### Calculated densities of states near the Fermi level of crystals of space group P4/mmm that contain oxygen

This table covers 8 crystals of space group P4/mmm that contain oxygen. Its columns give the densities of states near the Fermi level. The numbers come from optB86b-vdW calculations run in VASP. The structures used here were not relaxed with the same method. They had been relaxed with PBE first. A note on the mass column. No calculation is needed for it. It comes from the chemical formula alone.

```json
[
  {"crystal": "Ba2NbBiO6", "mean atomic mass (u)": 67.25, "DOS within 0.2 eV of the Fermi level (states/eV per atom)": 0.1},
  {"crystal": "Ca2NbBiO6", "mean atomic mass (u)": 47.80, "DOS within 0.2 eV of the Fermi level (states/eV per atom)": 0.1},
  {"crystal": "Sr2TiNbO6", "mean atomic mass (u)": 41.20, "DOS within 0.2 eV of the Fermi level (states/eV per atom)": 0.2},
  {"crystal": "KLaNb2O6", "mean atomic mass (u)": 45.98, "DOS within 0.2 eV of the Fermi level (states/eV per atom)": 0.3},
  {"crystal": "NbRuPb2O6", "mean atomic mass (u)": 70.44, "DOS within 0.2 eV of the Fermi level (states/eV per atom)": 0.3},
  {"crystal": "HfNbPb2O6", "mean atomic mass (u)": 78.18, "DOS within 0.2 eV of the Fermi level (states/eV per atom)": 0.4},
  {"crystal": "RbScRu2O6", "mean atomic mass (u)": 42.86, "DOS within 0.2 eV of the Fermi level (states/eV per atom)": 0.6},
  {"crystal": "RbLaRu2O6", "mean atomic mass (u)": 52.25, "DOS within 0.2 eV of the Fermi level (states/eV per atom)": 0.7}
]
```

Now group the crystals. Take the 3 that contain ruthenium. Their density of states near the Fermi level averages 0.5 states/eV per atom. For the rest, the average is 0.2 states/eV per atom. In this table, knowing the density of states near the Fermi level of a crystal tells you little about its mean atomic mass. The two are not clearly linked.